**Point defects in crystals that contain nitrogen: calculated maximum atomic spin moment and gap between filled and empty levels**

Using the unnamed code, we computed the maximum atomic spin moment and gap between filled and empty levels of 10 point defects in crystals that contain nitrogen at the r2SCAN level. The results are listed in the table.

```
crystal	crystal structure	defect	max. spin moment of an atom (μB)	gap between filled and empty levels (eV)
Si2N2O	Cmc2_1	Mn-doped, cell of 40 atoms	2.46	0.9
AlGaB4N6	Cm	Pb-doped, cell of 72 atoms	0.22	0.6
Ta3N5	Cmcm	Re-doped, cell of 48 atoms	0.88	0.4
YSc3AlN5	Cm	Mn-doped, cell of 30 atoms	3.38	0.2
Th2BrN2Cl	P2_1/m	Te-doped, cell of 24 atoms	0.41	0.1
Y2ScInN4	Cm	25% Ba	0.35	0.1
Al5In3N8	Pm	N vacancy (site 3 of 8), cell of 31 atoms	0.04	0.0
CuBC4N4	P-43m	Cd-doped, cell of 40 atoms	0.03	0.0
Si5GeN8	I-4	Ga-doped, cell of 56 atoms	0.06	0.0
Ag3SeNO3	R3c	Sb-doped, cell of 32 atoms	0.10	0.0
```

In general, the gap between filled and empty levels increases with the maximum atomic spin moment, so that a larger maximum atomic spin moment mostly goes along with a larger gap between filled and empty levels. This trend is not without exceptions. Mn-doped YSc3AlN5 has a larger maximum atomic spin moment than Pb-doped AlGaB4N6 (3.38 μB against 0.22 μB), yet its gap between filled and empty levels is smaller (0.2 eV against 0.6 eV).